This update covers 12 crystals that contain zirconium, with the formation energy, mean nearest-neighbour distance and density of each calculated with LDA in VASP 6.6.1.

```
crystal              formation energy (eV/atom)  mean nearest-neighbour distance (Å)  density (g/cm³)
ZrHf3O8 (P-4m2)                          -3.956                               2.0571              9.9
ZrHfO4 (I4_1/a)                          -3.929                               2.0542              8.7
Zr3NbO8 (Pmm2)                           -3.595                               2.0598              6.4
ZrNbO4 (Pmmn)                            -3.332                               2.0572              6.6
ZrTiPb2O6 (Pmm2)                         -2.746                               2.0259              8.2
ZrHf3N4 (Pm-3m)                          -2.209                               2.2402             12.6
ZrSi (Pnma)                              -1.024                               2.5759              5.8
Zr4Si5P3 (Pm)                            -0.817                               2.5326              5.1
Zr3Ag3Sn2 (P4mm)                         -0.295                               2.8868              9.0
ZrNiSi2Ge2 (F222)                        -0.177                               2.6445              6.4
ZrHfTa2W2 (Pmma)                         -0.072                               2.8161             15.0
Zr2HfTaNb4W4 (Pmm2)                      -0.018                               2.8064             12.6
```

At the top end of the mean nearest-neighbour distance column is Zr3Ag3Sn2 (2.8868 Å), and at the bottom end is ZrTiPb2O6 (2.0259 Å). On the whole, the mean nearest-neighbour distance follows the formation energy upward, although some crystals may not fit the trend.

ZrTiPb2O6 and ZrHf3O8 go against this. The formation energy of ZrTiPb2O6 is higher (-2.746 eV/atom versus -3.956 eV/atom), but its mean nearest-neighbour distance, 2.0259 Å, is smaller than the 2.0571 Å of ZrHf3O8. Likewise, Zr2HfTaNb4W4 has a higher formation energy than Zr3Ag3Sn2 (-0.018 eV/atom and -0.295 eV/atom), while its mean nearest-neighbour distance is smaller, with 2.8064 Å for Zr2HfTaNb4W4 and 2.8868 Å for Zr3Ag3Sn2.

As is usual for LDA, expect slightly smaller volumes than measured and therefore slightly higher densities. As a caveat, this kind of calculation does not show which of these crystals can be made, and some exist only on paper.